# Comparing change in volume per atom and distance to the site's neighbours across point defects in crystals that contain arsenic

This table gives calculated change in volume per atom and distance to the site's neighbours for 11 point defects in crystals that contain arsenic. All values come from PBEsol calculations that we run in VASP.

```
crystal      crystal structure                                                             defect  change in volume (%)  mean distance to neighbours (Å)
AlGaIn2As4                 I-4                                         Be-doped, cell of 32 atoms                  −1.8                            2.277
Nb2AsP                      Cm                                                           5.56% Hf                   0.6                            2.608
In2AsP                      Pm                                         Ga-doped, cell of 24 atoms                  −1.7                            2.451
GaTlAsP                   Pmm2                                                           12.5% Si                   0.2                            2.352
Ca2Y2As2C                P-6m2                                                           12.5% Se                  −0.1                            2.967
Ga6InSb5As2                R3m                                                           16.7% Cd                   1.5                            2.775
Ga2SbAs                   Pmm2                  12.5% Ge, −0.8% biaxial strain in the (100) plane                  −1.0                            2.423
In5As2P3                 I-4m2                                                             20% Si                  −5.4                            2.383
AlInAsP                    R3m  S-doped, +3% biaxial strain in the (0001) plane, cell of 28 atoms                   0.0                            2.598
Al3In2As5                 Imm2                                         Se-doped, cell of 30 atoms                   0.8                            2.645
MgSnAs2                    R3m                                         In-doped, cell of 28 atoms                   0.9                            2.627
```

Most crystals follow one pattern here: the larger the distance to the site's neighbours, the larger the change in volume per atom. The trend breaks for Ga-doped In2AsP and GaTlAsP with 12.5% Si. Although the distance to the site's neighbours of Ga-doped In2AsP is larger (2.451 Å, compared with 2.352 Å for GaTlAsP with 12.5% Si), the change in volume per atom of Ga-doped In2AsP is smaller (−1.7 %, compared with 0.2 %). The distance to the site's neighbours ranges from 2.277 Å for Be-doped AlGaIn2As4 up to 2.967 Å for Ca2Y2As2C with 12.5% Se.